Table of outward shift of the neighbours and defect formation energy for point defects in crystals that contain nitrogen

Calculated outward shift of the neighbours and defect formation energy are given for 11 point defects in crystals that contain nitrogen. The calculations used PBE and were run in VASP.

```json
[
  {"crystal": "ScAl2In3N6", "crystal structure": "P3m1", "defect": "Al-on-In antisite (site 3 of 3), cell of 36 atoms", "mean outward shift of neighbours (Å)": -0.2, "defect formation energy (eV)": -3.16},
  {"crystal": "Mg2SiSnN4", "crystal structure": "I-4", "defect": "Si-on-Sn antisite, cell of 32 atoms", "mean outward shift of neighbours (Å)": -0.3, "defect formation energy (eV)": -2.79},
  {"crystal": "TaNbN", "crystal structure": "P31m", "defect": "Nb-on-Ta antisite, cell of 27 atoms", "mean outward shift of neighbours (Å)": 0.0, "defect formation energy (eV)": -0.06},
  {"crystal": "WMo3N4", "crystal structure": "P-3m1", "defect": "Mo vacancy (site 1 of 2), cell of 31 atoms", "mean outward shift of neighbours (Å)": 0.0, "defect formation energy (eV)": 0.66},
  {"crystal": "Hf4TiCN4", "crystal structure": "R3m", "defect": "Hf vacancy (site 4 of 4), cell of 29 atoms", "mean outward shift of neighbours (Å)": 0.1, "defect formation energy (eV)": 2.03},
  {"crystal": "TiMo3N4", "crystal structure": "P-6m2", "defect": "Mo vacancy (site 1 of 2), +1.5% biaxial strain in the (0001) plane, cell of 31 atoms", "mean outward shift of neighbours (Å)": 0.0, "defect formation energy (eV)": 2.07},
  {"crystal": "ZrHfN2", "crystal structure": "P4/mmm", "defect": "Zr vacancy, cell of 31 atoms", "mean outward shift of neighbours (Å)": 0.0, "defect formation energy (eV)": 2.55},
  {"crystal": "ZrN", "crystal structure": "I4/mmm", "defect": "Zr vacancy, −3% biaxial strain in the (001) plane, cell of 31 atoms", "mean outward shift of neighbours (Å)": 0.0, "defect formation energy (eV)": 2.67},
  {"crystal": "HfTiCN", "crystal structure": "P4/mmm", "defect": "N vacancy, +0.5% biaxial strain in the (001) plane, cell of 31 atoms", "mean outward shift of neighbours (Å)": 0.1, "defect formation energy (eV)": 3.46},
  {"crystal": "Al3InN4", "crystal structure": "Pm", "defect": "N vacancy (site 3 of 4), cell of 31 atoms", "mean outward shift of neighbours (Å)": 0.0, "defect formation energy (eV)": 4.06},
  {"crystal": "ScAl2InN4", "crystal structure": "P3m1", "defect": "Al vacancy (site 2 of 2), cell of 31 atoms", "mean outward shift of neighbours (Å)": 0.3, "defect formation energy (eV)": 8.25}
]
```

The Al vacancy in ScAl2InN4 has the highest defect formation energy in this set (8.25 eV). The lowest value is that of the Al-on-In antisite in ScAl2In3N6 (−3.16 eV). The defect formation energy and the outward shift of the neighbours broadly rise together: a higher defect formation energy usually comes with a larger outward shift of the neighbours. A counterexample is the N vacancy in Al3InN4 against the Hf vacancy in Hf4TiCN4: its defect formation energy is higher (4.06 eV against 2.03 eV), but its outward shift of the neighbours of 0.0 Å is smaller than the 0.1 Å of the Hf vacancy in Hf4TiCN4. The defects are neutral. Their energies refer to atoms exchanged with the pure elements.